This memo reports shear modulus, transverse speed of sound and longitudinal speed of sound for 15 crystals that contain germanium. All values come from PET-MAD-S 1.6 calculations in UPET 0.3.1.

```
crystal           structure  shear modulus (GPa)  transverse speed of sound (km/s)  longitudinal speed of sound (km/s)
Mg4SiGe3N8               P1                97.43                             4.862                                8.41
Ge3N4                 I-43d               110.27                             4.367                                7.81
W2SiGeO8               C2/m               161.60                             4.368                                7.66
Mg4SiGe              P4/nmm                47.54                             4.300                                6.88
WMoSiGe3               Amm2               142.95                             3.784                                6.03
W2SiGe3                Amm2               145.16                             3.531                                5.68
TiWMo2Ge8                Pm               102.15                             3.407                                5.65
Pd6SiGe2                P-6                36.23                             1.892                                4.50
SiGeSn2                Pmm2                28.54                             2.386                                4.27
HfPtGe         half-Heusler                54.91                             2.062                                4.20
SrAl3Ge3Pb2H3            R3                25.47                             2.135                                3.62
La2Au2GeSn             P3m1                30.71                             1.807                                3.39
GeTe                    R3m                24.31                             2.018                                3.26
GeSnBi2Sb2Te8          C2/m                14.16                             1.420                                2.97
GeSnPb2                Pmm2                16.80                             1.533                                2.97
```

In general, where the shear modulus is higher, the longitudinal speed of sound is higher too. W2SiGe3 and Mg4SiGe3N8 go the other way. W2SiGe3 has the higher shear modulus, 145.16 GPa against 97.43 GPa, and still its longitudinal speed of sound is lower, 5.68 km/s against 8.41 km/s.